Crystals of two elements, calculated volume per atom and maximum zone-centre phonon frequency without LO shift

Calculations with Tersoff in LAMMPS 22 Jul 2025 gave volume per atom and maximum zone-centre phonon frequency without LO shift for 7 crystals of two elements, as tabulated below. Mean atomic mass comes directly from the chemical formula, not from the calculations.

```
crystal	mean atomic mass (u)	volume per atom (Å³)	max. phonon at Γ, no LO shift (cm⁻¹)
Si7Ge (P-4m2)	34	20.335	529
Si3Ge (Imm2)	39	20.641	523
Si3Ge (R3m)	39	20.641	518
GaN (zinc blende)	42	11.380	788
Si3Ge5 (Pmm2)	56	21.600	496
SiGe3 (R3m)	61	21.936	427
GaAs (zinc blende)	72	22.578	349
```

In most pairs of crystals, the one with the higher maximum zone-centre phonon frequency without LO shift has the smaller volume per atom. GaN has the highest maximum zone-centre phonon frequency without LO shift, 788 cm⁻¹, and GaAs the lowest, 349 cm⁻¹.